This table records the surface energy and mean nearest-neighbour distance obtained for 14 films that contain bismuth. All values were calculated with PET-OMat-S in UPET.

| crystal | crystal structure | film | surface energy (J/m²) | mean nearest-neighbour distance (Å) |
|---|---|---|---|---|
| Ge2BiSbTe5(010) | Cm | 6.1 Å | 0.05 | 2.805 |
| GaIn4Bi5(100) | I-4m2 | 9.6 Å | 0.25 | 2.918 |
| CuBiTeO(100) | P4/nmm | 8.1 Å | 0.29 | 2.356 |
| CuBiS2(100) | Pnma | 9.2 Å | 0.30 | 2.394 |
| FeBiI(100) | Pmn2_1 | 3.7 Å | 0.30 | 2.587 |
| Li3Bi(0001) | P6_3/mmc | 8.5 Å | 0.30 | 2.727 |
| InSnBi(100) | I4mm | 3.6 Å | 0.32 | 3.122 |
| GaInBiAs(11-20) | R3m | 8.8 Å | 0.35 | 2.605 |
| Mg3Bi2(11-20) | P-3m1 | 9.4 Å | 0.38 | 2.951 |
| Ni4BiAs3(100) | Imm2 | 3.7 Å | 0.39 | 2.339 |
| YBi(001) | rock salt | 15.6 Å | 0.47 | 3.125 |
| Ni3Sn2Bi2(001) | C2/m | 10.4 Å | 0.53 | 2.598 |
| MnBi(11-20) | NiAs type | 6.3 Å | 0.76 | 2.829 |
| In2Ni3Bi2(110) | C2/m | 7.9 Å | 0.79 | 2.595 |

No clear relation between mean nearest-neighbour distance and surface energy was seen in this table. Of all entries, the surface energy of In2Ni3Bi2(110) was highest (0.79 J/m²), and that of Ge2BiSbTe5(010) was lowest (0.05 J/m²). The mean surface energy was 0.57 J/m² for the 3 crystals that contain nickel, and 0.34 J/m² for the rest. A similar mean nearest-neighbour distance did not mean a similar surface energy: GaInBiAs(11-20) and In2Ni3Bi2(110) had 2.605 Å and 2.595 Å, yet 0.35 J/m² and 0.79 J/m².